Films with (10-10) faces: calculated band gap, ionisation energy and electron affinity

The table below lists the band gap, ionisation energy and electron affinity of 10 films with (10-10) faces, as calculated with HSE06@PBE in GPAW. A prior relaxation with PBEsol provided the crystal structures on which these calculations are based.

```
crystal         crystal structure    film  band gap (eV)  ionisation energy (eV)  electron affinity (eV)
LiAuF6(10-10)                 R-3   4.3 Å           2.44                   9.393                   6.952
AgCl(10-10)              wurtzite  14.5 Å           2.75                   7.486                   4.734
BP(10-10)                wurtzite  11.0 Å           1.27                   5.383                   4.111
CdSe(10-10)              wurtzite   7.5 Å           2.12                   6.223                   4.105
CdS(10-10)               wurtzite   7.1 Å           2.52                   6.562                   4.043
CdTe(10-10)              wurtzite   4.0 Å           2.47                   5.735                   3.265
ZrSiC2(10-10)              P6_3mc  14.3 Å           0.70                   3.503                   2.805
MgSe(10-10)              wurtzite   3.7 Å           4.06                   6.843                   2.783
BaCl2(10-10)                P-62m   6.9 Å           6.67                   8.541                   1.871
CsRbCl2(10-10)              P-3m1  12.0 Å           5.80                   7.279                   1.476
```

Among all entries, BaCl2(10-10) shows the largest band gap and ZrSiC2(10-10) the smallest band gap, with values of 6.67 eV and 0.70 eV respectively. In general, a higher ionisation energy goes along with a larger band gap in these crystals, with some exceptions. The tendency does not hold for LiAuF6(10-10) and MgSe(10-10). Here the crystal with the higher ionisation energy is LiAuF6(10-10) (9.393 eV against 6.843 eV), but the band gap of LiAuF6(10-10) (2.44 eV) is smaller than that of MgSe(10-10) (4.06 eV). If the crystals that contain chlorine are taken separately, their 3 values of band gap average 5.07 eV, whereas the others average 2.23 eV.